### Minimum direct gap, mean nearest-neighbour distance and density for a set of crystals of space group P2/m that contain selenium

Calculations with r2SCAN in VASP were carried out for 7 crystals of space group P2/m that contain selenium, and the resulting minimum direct gap, mean nearest-neighbour distance and density are collected in the table.

| crystal | minimum direct gap (eV) | mean nearest-neighbour distance (Å) | density (g/cm³) |
|---|---|---|---|
| SnPb5Se6 | 0.31 | 3.062 | 7.736 |
| Cd8SeS7 | 0.47 | 2.726 | 6.037 |
| Pb3TeSe2 | 0.50 | 3.123 | 8.023 |
| Pb8Se5S3 | 0.64 | 3.028 | 7.845 |
| Pb6SeS5 | 0.65 | 2.991 | 7.568 |
| Pb8SeS7 | 0.67 | 2.990 | 7.535 |
| Pb6Te5Se | 0.88 | 3.207 | 7.988 |

Of all entries, Pb6Te5Se has the largest mean nearest-neighbour distance, at 3.207 Å, while Cd8SeS7 has the smallest mean nearest-neighbour distance, at 2.726 Å. Density and mean nearest-neighbour distance follow each other loosely: the crystals with a higher density are mostly those with a larger mean nearest-neighbour distance. Exceptions exist, such as Pb3TeSe2 compared with Pb6Te5Se. The density of Pb3TeSe2 (8.023 g/cm³) is higher than that of Pb6Te5Se (7.988 g/cm³), but its mean nearest-neighbour distance (3.123 Å) is smaller than 3.207 Å.